Density and volume per atom of crystals with the cubic Laves structure

For this exercise I calculated the density and volume per atom of 15 crystals with the cubic Laves structure with PBE, running the unnamed code, and collected the results in the table below. The mean atomic mass column is taken from the formula, not from the calculations.

```
crystal  density (g/cm³)  mean atomic mass (u)  volume per atom (Å³)
Ta2Au               16.4                186.29                 18.86
Os2N                14.4                131.49                 15.15
IrMo2               13.5                128.04                 15.70
Ru2Mo               11.0                 99.36                 15.01
Nb2Ag                8.7                 97.89                 18.69
CsRh2                8.6                112.91                 21.79
Zr2Ge                6.6                 85.03                 21.36
Zr2O                 5.6                 66.15                 19.50
LiGa2                4.4                 48.80                 18.39
Si2Se                4.3                 45.05                 17.47
TiSi2                4.2                 34.68                 13.83
Na2Nb                3.5                 46.30                 21.81
Ca2O                 1.8                 32.05                 28.91
K2Ti                 1.8                 42.02                 39.78
Mg2B                 1.7                 19.81                 18.82
```

No crystal in the table has a density above that of Ta2Au (16.4 g/cm³) or below that of Mg2B (1.7 g/cm³). As a rule, where the density is higher, the mean atomic mass is higher too. Compare Ru2Mo with CsRh2: with density values of 11.0 g/cm³ and 8.6 g/cm³, the density of Ru2Mo is higher. Its mean atomic mass, however, is lower, at 99.36 u against 112.91 u. Why is CsRh2 less dense than Ru2Mo when its atoms are heavier? Each atom takes up more space, 21.79 Å³ against 15.01 Å³. Density is mean atomic mass over volume per atom, so the larger volume outweighs the extra mass.